Table of work function and density of states near the Fermi level for films with (10-10) faces

The table below lists the work function and density of states near the Fermi level of 6 films with (10-10) faces, calculated with optB88-vdW in CP2K 2026.2. The structures used here come from an earlier relaxation with r2SCAN.

| crystal | crystal structure | film | work function (eV) | DOS within 0.2 eV of the Fermi level (states/eV per atom) |
|---|---|---|---|---|
| IrRu(10-10) | P-3m1 | 4.7 Å | 5.543 | 1.1 |
| Pd6Si2Ge(10-10) | P-62m | 17.0 Å | 4.728 | 0.2 |
| HfReSi(10-10) | P-62m | 12.0 Å | 4.525 | 0.5 |
| TiPdGe(10-10) | P-62m | 18.9 Å | 4.464 | 0.5 |
| AgPtBi2(10-10) | P-3m1 | 11.5 Å | 4.219 | 0.4 |
| HfGaNi(10-10) | P-62m | 17.6 Å | 4.217 | 0.5 |

The work function ranges from 4.217 eV for HfGaNi(10-10) up to 5.543 eV for IrRu(10-10). Sorting the crystals by work function does not bring any clear order into the density of states near the Fermi level.